## Crystals that contain silicon: band gaps

Calculated band gaps are tabulated for 9 crystals that contain silicon. Calculations were done with r2SCANh in VASP. A separate PBEsol relaxation preceded these calculations. No calculation was needed for the mean atomic mass, which follows directly from the formula.

```
crystal     structure  band gap (eV)  mean atomic mass (u)
Si2Ge            P3m1            1.2                    43
TiSiC2            R3m            2.1                    25
SiC       zinc blende            2.3                    20
Y3Si6N11         P4bm            4.2                    29
Si3N4           Fd-3m            4.8                    20
TiSiO4          F-43m            5.5                    23
Si3N4          P6_3/m            5.8                    20
SiO2         P4_12_12            7.1                    20
SiO2           P3_221            7.4                    20
```

SiO2 (P3_221) has the largest band gap in the table, at 7.4 eV. Si2Ge has the smallest, at 1.2 eV. Where the band gap is larger, the mean atomic mass is usually lower. Compare TiSiO4 (band gap 5.5 eV, mean atomic mass 23 u) with SiC (band gap 2.3 eV, mean atomic mass 20 u). TiSiO4 has the larger band gap, yet the higher mean atomic mass. Averaged over the 3 crystals that contain oxygen, the band gap is 6.7 eV. Over the remaining crystals it is 3.4 eV.